For 9 crystals of space group Cc, the minimum direct gaps were calculated with PBEsol using Quantum ESPRESSO. The values are given below. No calculation is needed for the mean atomic mass, which is fixed by the formula of each crystal.

```json
[
  {"crystal": "Ga3As2N", "mean atomic mass (u)": 62.2, "minimum direct gap (eV)": 0.2},
  {"crystal": "Ga3P2N", "mean atomic mass (u)": 47.5, "minimum direct gap (eV)": 1.1},
  {"crystal": "AlCuSeS", "mean atomic mass (u)": 50.4, "minimum direct gap (eV)": 1.3},
  {"crystal": "Ga3AsP2", "mean atomic mass (u)": 57.7, "minimum direct gap (eV)": 1.3},
  {"crystal": "Al3GaP4", "mean atomic mass (u)": 34.3, "minimum direct gap (eV)": 1.5},
  {"crystal": "Al2InN3", "mean atomic mass (u)": 35.1, "minimum direct gap (eV)": 2.0},
  {"crystal": "SnCO4", "mean atomic mass (u)": 32.5, "minimum direct gap (eV)": 2.6},
  {"crystal": "AsNO", "mean atomic mass (u)": 35.0, "minimum direct gap (eV)": 3.0},
  {"crystal": "BaBrClO6", "mean atomic mass (u)": 38.7, "minimum direct gap (eV)": 4.1}
]
```

Where a crystal has a higher mean atomic mass than another, its minimum direct gap is in most cases smaller. Exceptions exist, such as BaBrClO6 compared with Al3GaP4. The mean atomic mass of BaBrClO6 (38.7 u) is higher than that of Al3GaP4 (34.3 u), but its minimum direct gap (4.1 eV) is larger than 1.5 eV. Averaged over the 3 crystals that contain oxygen, the minimum direct gap comes to 3.2 eV, while the other crystals give a mean of 1.2 eV.